## Results for crystals that contain sulfur: band gaps

For 10 crystals that contain sulfur, the band gaps were calculated with PBEsol0, using VASP. The results are given in the table below. The structures used here come from an earlier relaxation with HSE06. The mean atomic mass is taken from the formula of each crystal and was not calculated.

```
crystal            mean atomic mass (u)  band gap (eV)
ZnS (P6_3mc)                      48.72            3.9
GeS2 (P4_12_12)                   45.58            3.6
ZrSiS4 (I4_1/amd)                 41.26            3.2
GaCd2CuS4 (I-42m)                 60.79            2.5
ZnHg2PbS4 (R3m)                  100.25            1.9
Pb2TeS (R-3m)                    143.51            1.5
Pb8Te3SeS4 (Pm)                  140.48            1.4
Pb2SeS (R-3m)                    131.36            1.3
Pb8TeSe3S4 (Pm)                  134.40            1.3
Pb4TeSeS2 (P2/m)                 137.44            1.2
```

- The mean atomic mass and the band gap mostly move in opposite directions. A crystal with a higher mean atomic mass usually has a smaller band gap.
- Comparing Pb2TeS with Pb2SeS shows an exception. The mean atomic mass of Pb2TeS is higher (143.51 u against 131.36 u), while its band gap is larger (1.5 eV against 1.3 eV).
- A further exception appears for ZnS and ZrSiS4. Although the mean atomic mass of ZnS (48.72 u) is higher than that of ZrSiS4 (41.26 u), the band gap of ZnS, 3.9 eV, is larger than the 3.2 eV found for ZrSiS4.
- Taking the 6 crystals that contain lead as one group, their mean band gap is 1.4 eV. The remaining crystals have a mean of 3.3 eV.